For 9 point defects in crystals that contain molybdenum, the table reports the maximum shift of a host atom, outward shift of the neighbours and defect formation energy as calculated with SevenNet-l3i5 in SevenNet 0.13.0.

```
crystal   crystal structure                                                     defect  max. shift of a host atom (Å)  mean outward shift of neighbours (Å)  defect formation energy (eV)
TaWMoP3                P3m1                               Ta vacancy, cell of 23 atoms                            0.1                                   0.0                           2.6
Pt2MoSi3             Pmc2_1                 Pt vacancy (5-fold site), cell of 23 atoms                            0.2                                  −0.1                           1.7
W2MoSi6                C2/m  Si vacancy (next to 3 Mo, 5 Si and 2 W), cell of 26 atoms                            0.1                                   0.0                           1.2
Al5CuWMo             P4/mmm                               Cu vacancy, cell of 31 atoms                            0.1                                   0.0                           1.1
NbMoN2                P-6m2                        Mo-on-Nb antisite, cell of 36 atoms                            0.2                                  −0.1                           0.8
WMoN2                  Imm2                         W-on-Mo antisite, cell of 32 atoms                            0.1                                   0.0                           0.4
WMo3                 P4/mmm  W-on-Mo antisite (next to 4 Mo and 4 W), cell of 32 atoms                            0.0                                   0.0                           0.1
AlWMo2              Heusler                        Al-on-Mo antisite, cell of 32 atoms                            0.0                                   0.0                           0.1
NbMo2             CdI2 type                        Nb-on-Mo antisite, cell of 27 atoms                            0.0                                   0.0                          −0.3
```

In most pairs of crystals, the one with the larger maximum shift of a host atom also has the higher defect formation energy. One exception involves the Mo-on-Nb antisite in NbMoN2 and the Ta vacancy in TaWMoP3. The maximum shift of a host atom of the Mo-on-Nb antisite in NbMoN2 (0.2 Å) exceeds that of the Ta vacancy in TaWMoP3 (0.1 Å), while its defect formation energy (0.8 eV) is lower than that of the Ta vacancy in TaWMoP3 (2.6 eV). No crystal here exceeds the Ta vacancy in TaWMoP3 in defect formation energy (2.6 eV), and none falls below the Nb-on-Mo antisite in NbMo2 (−0.3 eV).

All defects carry no charge. Their energies assume that atoms are exchanged with the pure elements.